Calculations with PBEsol in Quantum ESPRESSO 7.5 yield the Fermi velocity, density and volume per atom for 18 crystals that contain copper. These values make up the table. Unlike the other columns, the mean atomic mass requires no calculation beyond the formula.

```
crystal,mean Fermi velocity (×10⁵ m/s),density (g/cm³),mean atomic mass (u),volume per atom (Å³)
LiCuO2 (P3m1),1.26,4.53,25.6,9.40
NiCu (P4/nmm),2.66,9.42,61.1,10.78
CoCu3 (P-6m2),4.41,9.37,62.4,11.05
Cu2NF (P-4m2),3.61,5.82,40.0,11.42
Cu2SeO (R-3m),5.49,7.54,55.5,12.23
NiCu2Ag (P4mm),5.17,9.85,73.4,12.38
CoCuPt2 (P-6m2),3.75,16.09,128.2,13.23
Cu2AgPt (R3m),8.71,13.02,107.5,13.71
HfAlCoCu (Pmm2),3.75,9.66,82.0,14.09
AlCuAg2 (I-4m2),10.04,8.59,76.6,14.80
TaAl2Cu (I-4m2),3.57,8.37,74.6,14.81
Li2CuSn (F-43m),10.06,5.44,49.0,14.97
NiCuSn (P3m1),5.69,8.72,80.3,15.29
InCuAgIr (Pmmm),6.82,12.97,119.6,15.31
CuAgPdSn (F-43m),10.37,10.38,99.1,15.86
Zr2CoCu (Pm),2.32,7.73,76.2,16.37
CuPd2Sn (P-6m2),6.18,9.31,98.8,17.61
Zr2Cu (I4/mmm),4.16,7.29,82.0,18.68
```

Of all crystals in the table, CoCuPt2 has the highest density, at 16.09 g/cm³. The lowest density belongs to LiCuO2, at 4.53 g/cm³. As a rule, a higher density goes with a higher mean atomic mass, though the rule need not hold for every pair. The tendency does not hold for NiCu and Zr2Cu. Although the density is higher for NiCu, at 9.42 g/cm³ compared with 7.29 g/cm³, its mean atomic mass of 61.1 u is lower than the 82.0 u of Zr2Cu. Of the two crystals, Zr2Cu has the heavier atoms. It is nonetheless the less dense one. The reason is the volume per atom, which is 18.68 Å³ for Zr2Cu and 10.78 Å³ for NiCu. The extra room more than offsets the extra mass. The tendency also fails for NiCu2Ag and NiCuSn. The density is higher for NiCu2Ag (9.85 g/cm³) than for NiCuSn (8.72 g/cm³). The mean atomic mass, by contrast, is lower for NiCu2Ag (73.4 u) than for NiCuSn (80.3 u). The atoms in NiCuSn are heavier than those in NiCu2Ag. They also occupy more room, 15.29 Å³ per atom against 12.38 Å³. The volume difference is the larger effect, and it makes NiCuSn the less dense crystal. The 5 crystals that contain silver have a mean density of 10.96 g/cm³. The others average 8.41 g/cm³.